## Crystals of two elements: band gaps

The table holds 8 crystals of two elements. It lists their band gaps. GPAW was used to compute these with PBEsol+D3. A separate relaxation with HSE06 gave the crystal structures. The mean atomic mass is a property of the formula. The calculations do not produce it.

| crystal | structure | mean atomic mass (u) | band gap (eV) |
|---|---|---|---|
| Si3N4 | P6_3/m | 20.04 | 4.2 |
| Li2O | Pnma | 9.96 | 5.7 |
| ZnO | rock salt | 40.69 | 0.8 |
| Sn3N4 | P6_3/m | 58.88 | 0.2 |
| In2O3 | R-3c | 55.53 | 1.2 |
| Cu2O | Pn-3m | 47.70 | 0.5 |
| SnS2 | Fd-3m | 60.94 | 1.2 |
| GeO2 | P3_121 | 34.88 | 3.5 |

Of all crystals here, Li2O has the largest band gap. Its value is 5.7 eV. The smallest band gap is that of Sn3N4, at 0.2 eV. Crystals with a higher mean atomic mass mostly have a smaller band gap. This is a tendency, not a strict rule. An exception: SnS2 has a mean atomic mass of 60.94 u, above the 47.70 u of Cu2O. Its band gap, 1.2 eV, is larger than the 0.5 eV of Cu2O.